This memo reports band gap, electron affinity and ionisation energy for 8 films that contain bromine. All values come from HSE06@PBE calculations in GPAW 26.7.0. These calculations use structures previously relaxed with PBEsol.

| crystal | crystal structure | film | band gap (eV) | electron affinity (eV) | ionisation energy (eV) |
|---|---|---|---|---|---|
| LiBr(001) | rock salt | 10.8 Å | 6.1 | 1.3 | 7.4 |
| PbBrF(100) | P4/nmm | 8.3 Å | 4.3 | 2.8 | 7.1 |
| Cs2NaBr3(11-20) | P-3m1 | 4.7 Å | 5.2 | 1.3 | 6.5 |
| Ag2IBr(11-20) | R3m | 4.5 Å | 3.2 | 3.1 | 6.3 |
| Cs2BrCl(11-20) | R-3m | 10.0 Å | 5.1 | 1.1 | 6.2 |
| AgBi2S3Br(010) | P2_1/m | 4.0 Å | 2.4 | 3.7 | 6.0 |
| Si2Ge2Br(010) | – | 13 Å, H-capped, Br at the surface | 0.9 | 4.6 | 5.5 |
| Ca2BrN(11-20) | R-3m | 7.3 Å | 2.1 | 1.6 | 3.7 |

In general, where the band gap is larger, the electron affinity is smaller. Compare Ag2IBr(11-20) and Ca2BrN(11-20). The band gap of Ag2IBr(11-20) is larger, 3.2 eV against 2.1 eV, yet its electron affinity of 3.1 eV is larger than the 1.6 eV of Ca2BrN(11-20). Si2Ge2Br(010) has the largest electron affinity in the table, at 4.6 eV, and Cs2BrCl(11-20) the smallest, at 1.1 eV.